## Mean nearest-neighbour distance and density of crystals of space group I-4m2

The table lists the mean nearest-neighbour distance and density of 10 crystals of space group I-4m2, calculated with PBE in VASP. The mean atomic mass follows from the formula of each crystal and therefore does not depend on the calculations.

```
crystal       mean nearest-neighbour distance (Å)  density (g/cm³)  mean atomic mass (u)
ZrWO4                                        2.03            7.200                  56.5
AlGa2PN2                                     2.04            4.486                  37.6
K3NaCu4Mo4N8                                 2.16            4.475                  44.5
YSc2AlN4                                     2.19            4.599                  32.7
MgNiPCl                                      2.43            3.461                  37.4
Si2Ge3Pb                                     2.50            5.273                  80.2
ScSiGe                                       2.57            4.293                  48.6
Ga2InSb2As                                   2.65            5.298                  95.5
MgHg2Te2Se                                   2.78            6.183                 126.6
GaPb                                         2.99            8.612                 138.5
```

With some exceptions, the crystals with higher mean atomic masses are also those with higher densities. Compare ScSiGe (mean atomic mass 48.6 u, density 4.293 g/cm³) with YSc2AlN4 (mean atomic mass 32.7 u, density 4.599 g/cm³). The mean atomic mass is higher for ScSiGe, but the density is lower, contrary to the tendency. Compared with YSc2AlN4, ScSiGe has heavier atoms and nevertheless a lower density. This is explained by the volume per atom, which is 18.782 Å³ for ScSiGe and 11.817 Å³ for YSc2AlN4. In the ratio of mass to volume, the volume difference dominates. Of the crystals listed, GaPb has the highest density, 8.612 g/cm³, and MgNiPCl has the lowest, 3.461 g/cm³. With PBE, volumes tend to come out slightly too large, which makes the densities slightly too low. Calculations of this kind do not show whether all of these crystals can be made. Some of them exist only on paper.